Here we collect 7 strontium-doped crystals and their density of states near the Fermi level, change in volume per atom, distance to the site's neighbours and substitution energy. Every value was calculated with PBEsol, using Quantum ESPRESSO.

| crystal | crystal structure | defect | DOS within 0.4 eV of the Fermi level (states/eV per atom) | change in volume (%) | mean distance to neighbours (Å) | substitution energy (eV) |
|---|---|---|---|---|---|---|
| CaPtSi3 | I4mm | Sr-doped, cell of 25 atoms | 0.29 | 1.0 | 3.2560 | −0.034 |
| LaTi2O6 | I-42m | Sr-doped, cell of 36 atoms | 0.50 | 0.5 | 2.7846 | 3.140 |
| BaAlSi | P-6m2 | Sr-doped, cell of 24 atoms | 0.52 | −1.2 | 3.4960 | 0.028 |
| BaSi2 | P6/mmm | Sr-doped, cell of 36 atoms | 0.53 | −0.7 | 3.3986 | 0.174 |
| LaPt5 | P6/mmm | Sr-doped, cell of 36 atoms | 0.64 | 0.0 | 3.3530 | 1.363 |
| BaFe2AsP | I4mm | Sr-doped, cell of 25 atoms | 0.70 | −1.4 | 3.5788 | 0.170 |
| Ba3N | P6_3/mcm | Sr-doped, cell of 24 atoms | 0.86 | −1.0 | 2.5743 | −0.035 |

There is a rough trend that the change in volume per atom is smaller where the density of states near the Fermi level is higher. Sr-doped LaPt5 and Sr-doped BaAlSi go the other way. Although the density of states near the Fermi level of Sr-doped LaPt5 (0.64 states/eV per atom) is higher than that of Sr-doped BaAlSi (0.52 states/eV per atom), the change in volume per atom of Sr-doped LaPt5 (0.0 %) is larger than that of Sr-doped BaAlSi (−1.2 %).

The largest change in volume per atom in the table belongs to Sr-doped CaPtSi3 (1.0 %), the smallest change in volume per atom to Sr-doped BaFe2AsP (−1.4 %). Averaged over the 4 crystals that contain barium, the change in volume per atom is −1.1 %. For the rest it is 0.5 %. The defects are neutral, and their energies are for atoms exchanged with the pure elements.